Crystals of space group Cm that contain sulfur: effective hole mass, volume per atom and band gap

This table gives effective hole mass, volume per atom and band gap for 9 crystals of space group Cm that contain sulfur. Calculations done in CP2K 2026.2 at the PBE+D3 level.

| crystal | hole mass (mₑ) | volume per atom (Å³) | band gap (eV) |
|---|---|---|---|
| Bi3SbTe3Se2S | 0.15 | 31.124 | 0.335 |
| Bi3SbTe3SeS2 | 0.24 | 30.800 | 0.509 |
| Zn2Cd2Te3S | 0.15 | 29.185 | 0.442 |
| Bi4TeSe2S3 | 0.34 | 28.548 | 0.505 |
| Bi4TeSeS4 | 0.29 | 28.162 | 0.463 |
| BiSb3S6 | 0.31 | 24.960 | 0.311 |
| Sn4SeS7 | 0.77 | 23.773 | 0.943 |
| Cd2SbPS6 | 0.76 | 23.480 | 1.131 |
| MgZn3S4 | 0.50 | 20.432 | 2.300 |

Crystals with a larger effective hole mass mostly have a smaller volume per atom. Not without exceptions. Sn4SeS7 and MgZn3S4 go against this. Effective hole mass: 0.77 mₑ for Sn4SeS7, 0.50 mₑ for MgZn3S4. Volume per atom: 23.773 Å³ for Sn4SeS7, 20.432 Å³ for MgZn3S4. So Sn4SeS7 has the larger effective hole mass but the larger volume per atom. Average volume per atom: 29.564 Å³ over the 5 crystals that contain tellurium, 23.161 Å³ over all others.